The table lists the defect formation energy, maximum shift of a host atom and outward shift of the neighbours of 14 point defects in crystals that contain hafnium. I calculated all values with SevenNet-0 in SevenNet.

```
crystal     crystal structure                                            defect  defect formation energy (eV)  max. shift of a host atom (Å)  mean outward shift of neighbours (Å)
Hf3TiO8                 I-42m        Hf vacancy (4-fold site), cell of 23 atoms                          15.7                            0.5                                 0.315
HfTi3O8                    Pm         O vacancy (site 6 of 8), cell of 23 atoms                           6.3                            0.4                                 0.112
MgHf2IN3               P4/mmm         N vacancy (6-fold site), cell of 27 atoms                           3.2                            0.4                                 0.133
HfTiPb2O6                I4mm        O vacancy (next to 1 Hf), cell of 29 atoms                           5.0                            0.3                                 0.306
Hf2AlW2C3               P-3m1  W-on-Hf antisite (3-fold site), cell of 48 atoms                           1.0                            0.3                                -0.035
Hf3Ti3N4O6               Amm2        O vacancy (next to 4 Ti), cell of 47 atoms                           4.8                            0.2                                 0.191
ZrHfGe2O8                 I-4        Ge vacancy (site 1 of 2), cell of 23 atoms                          10.9                            0.2                                 0.191
HfTa3WC5                  R3m         C vacancy (site 1 of 5), cell of 29 atoms                           1.1                            0.2                                 0.092
Hf2AlPt2Sb              I-42d                      Hf vacancy, cell of 23 atoms                           2.3                            0.1                                -0.016
Zr2HfN3                    Cm         N vacancy (site 6 of 6), cell of 35 atoms                           3.2                            0.1                                -0.003
Hf2TaNbC4                P2/m                      Ta vacancy, cell of 31 atoms                           5.0                            0.1                                 0.072
HfO2                   Pca2_1         O vacancy (3-fold site), cell of 23 atoms                           7.2                            0.1                                 0.032
Zr2Hf3N5                 R-3m        N vacancy (next to 6 Zr), cell of 29 atoms                           3.0                            0.0                                -0.007
ZrHfO4                  P-4m2               Hf-on-Zr antisite, cell of 24 atoms                          -0.6                            0.0                                -0.034
```

The defect formation energy and the outward shift of the neighbours tend to move together in this set: crystals with a higher defect formation energy usually have a larger outward shift of the neighbours. Against this trend, the O vacancy in HfO2 has an outward shift of the neighbours of 0.032 Å, which is smaller than the 0.133 Å of the N vacancy in MgHf2IN3, although its defect formation energy of 7.2 eV is higher than the 3.2 eV of the N vacancy in MgHf2IN3.

For the neutral defects listed, the energies are given for atoms exchanged with the pure elements.